Band gap and effective hole mass in a set of crystals that contain magnesium

Using GPAW with GLLB-SC, the band gap and effective hole mass of 16 crystals that contain magnesium were calculated, and they are listed in the following table. Before these calculations, the structures were relaxed with a different method, PBE. The mean atomic mass is taken from the formula, so it is not an output of the calculations.

```json
[
  {"crystal": "MgO (rock salt)", "mean atomic mass (u)": 20.2, "band gap (eV)": 7.9, "hole mass (mₑ)": 0.79},
  {"crystal": "MgTe (zinc blende)", "mean atomic mass (u)": 76.0, "band gap (eV)": 4.4, "hole mass (mₑ)": 0.50},
  {"crystal": "MgZnO2 (P-4m2)", "mean atomic mass (u)": 30.4, "band gap (eV)": 4.2, "hole mass (mₑ)": 1.07},
  {"crystal": "MgV2O6 (C2/m)", "mean atomic mass (u)": 24.7, "band gap (eV)": 4.0, "hole mass (mₑ)": 3.12},
  {"crystal": "MgZnSeS (Pmm2)", "mean atomic mass (u)": 50.2, "band gap (eV)": 3.6, "hole mass (mₑ)": 0.51},
  {"crystal": "BaMgTeSe (R3m)", "mean atomic mass (u)": 92.1, "band gap (eV)": 3.4, "hole mass (mₑ)": 0.50},
  {"crystal": "Mg3ZnTe4 (P-43m)", "mean atomic mass (u)": 81.1, "band gap (eV)": 3.1, "hole mass (mₑ)": 0.42},
  {"crystal": "MgZnCdS3 (P3m1)", "mean atomic mass (u)": 49.7, "band gap (eV)": 3.1, "hole mass (mₑ)": 0.59},
  {"crystal": "Mg2SiSnP4 (I-4)", "mean atomic mass (u)": 39.9, "band gap (eV)": 2.8, "hole mass (mₑ)": 0.41},
  {"crystal": "Mg2Cd2TeSe3 (Pmm2)", "mean atomic mass (u)": 79.7, "band gap (eV)": 2.1, "hole mass (mₑ)": 0.68},
  {"crystal": "MgZnCd2Te3Se (Pmm2)", "mean atomic mass (u)": 97.0, "band gap (eV)": 1.7, "hole mass (mₑ)": 0.32},
  {"crystal": "Mg3Sn2PbSe6 (C2/m)", "mean atomic mass (u)": 82.6, "band gap (eV)": 1.2, "hole mass (mₑ)": 0.30},
  {"crystal": "Mg6ZnSnSe8 (C2/m)", "mean atomic mass (u)": 60.1, "band gap (eV)": 0.8, "hole mass (mₑ)": 0.62},
  {"crystal": "MgSnPb4Se5S (Pm)", "mean atomic mass (u)": 116.6, "band gap (eV)": 0.6, "hole mass (mₑ)": 0.15},
  {"crystal": "MgSnPb4Se6 (P2/m)", "mean atomic mass (u)": 120.5, "band gap (eV)": 0.6, "hole mass (mₑ)": 0.12},
  {"crystal": "MgSn4Se2S3 (Cm)", "mean atomic mass (u)": 75.3, "band gap (eV)": 0.6, "hole mass (mₑ)": 0.18}
]
```

The effective hole mass ranges from 0.12 mₑ for MgSnPb4Se6 to 3.12 mₑ for MgV2O6. Crystals with a higher mean atomic mass mostly have a smaller effective hole mass. The tendency does not hold for Mg2Cd2TeSe3 and Mg2SiSnP4. Although the mean atomic mass of Mg2Cd2TeSe3 is higher (79.7 u against 39.9 u), its effective hole mass is larger (0.68 mₑ against 0.41 mₑ). Grouping the crystals shows that the 3 which contain oxygen reach a mean effective hole mass of 1.66 mₑ, against 0.41 mₑ for the others.